Defect formation energy and maximum shift of a host atom in copper interstitials in crystals that contain copper

Calculations with MACE-MPA-0 in MACE 0.3.16 give the defect formation energy and maximum shift of a host atom shown here. The set holds 9 copper interstitials in crystals that contain copper.

\begin{tabular}{lrrrr}
\hline
crystal & crystal structure & defect & defect formation energy (eV) & max. shift of a host atom (Å) \\
\hline
InCuSe2 & P-4m2 & Cu interstitial, cell of 33 atoms & 1.136 & 0.18 \\
ZnCu2GeS4 & I-42m & Cu interstitial, cell of 33 atoms & 1.244 & 0.15 \\
Al2Cu & CdI2 type & Cu interstitial, cell of 28 atoms & 1.255 & 0.32 \\
GaCuS2 & I-42d & Cu interstitial, cell of 33 atoms & 1.427 & 0.15 \\
CaLaCu4Ge4 & C2/m & Cu interstitial, cell of 31 atoms & 1.713 & 0.44 \\
InCuO2 & P6\_3/mmc & Cu interstitial, cell of 33 atoms & 1.766 & 0.30 \\
Zr5CuSn3 & P6\_3/mcm & Cu interstitial, cell of 37 atoms & 2.334 & 1.08 \\
ThCu2Si2 & I4/mmm & Cu interstitial, cell of 26 atoms & 3.363 & 0.42 \\
Cu & hcp & Cu interstitial, cell of 37 atoms & 3.441 & 1.24 \\
\hline
\end{tabular}

At the top of the range is the Cu interstitial in Cu, with the highest defect formation energy: 3.441 eV. At the bottom is the Cu interstitial in InCuSe2, with 1.136 eV. Maximum shift of a host atom and defect formation energy tend to move together. Where the maximum shift of a host atom is larger, the defect formation energy is mostly higher. The Cu interstitial in InCuSe2 goes against this. Its maximum shift of a host atom is larger than that of the Cu interstitial in GaCuS2, 0.18 Å against 0.15 Å. Yet its defect formation energy is lower: 1.136 eV against 1.427 eV. For these defects, the charge is zero. Their energies are given for exchange of atoms with the pure elements.